This table covers 8 point defects in crystals that contain silicon. The columns give maximum shift of a host atom and outward shift of the neighbours, calculated with PET-MAD-S 1.6 in UPET.

| crystal | crystal structure | defect | max. shift of a host atom (Å) | mean outward shift of neighbours (Å) |
|---|---|---|---|---|
| Si3C | P3m1 | Si vacancy (next to 1 C), cell of 35 atoms | 0.5 | 0.155 |
| Si7C | C2/m | Si vacancy (site 1 of 7), cell of 31 atoms | 0.6 | 0.083 |
| Cd3Os4Si3 | C2/m | Cd-on-Os antisite (next to 5 Cd, 4 Os and 4 Si), cell of 30 atoms | 0.2 | 0.061 |
| Ti3TaSi4 | Pmmm | Si-on-Ti antisite (site 2 of 3), cell of 32 atoms | 0.3 | 0.059 |
| YIr2Si2 | I4/mmm | Si-on-Ir antisite, cell of 25 atoms | 0.1 | 0.056 |
| Si4Ge5Sn | Cm | Si-on-Ge antisite (site 4 of 5), cell of 30 atoms | 0.0 | -0.039 |
| Ta2Si | I4/mcm | Si vacancy, cell of 23 atoms | 0.1 | -0.046 |
| CoNiSi4 | I4_1/amd | Ni vacancy, cell of 23 atoms | 0.1 | -0.081 |

Where the maximum shift of a host atom is larger, the outward shift of the neighbours is mostly larger too. The Ni vacancy in CoNiSi4 does not follow this. Its maximum shift of a host atom is larger than that of the Si-on-Ge antisite in Si4Ge5Sn, 0.1 Å against 0.0 Å. Yet its outward shift of the neighbours is smaller: -0.081 Å against -0.039 Å. The Si vacancy in Si7C has the largest maximum shift of a host atom in the table, 0.6 Å. The smallest maximum shift of a host atom belongs to the Si-on-Ge antisite in Si4Ge5Sn, with 0.0 Å.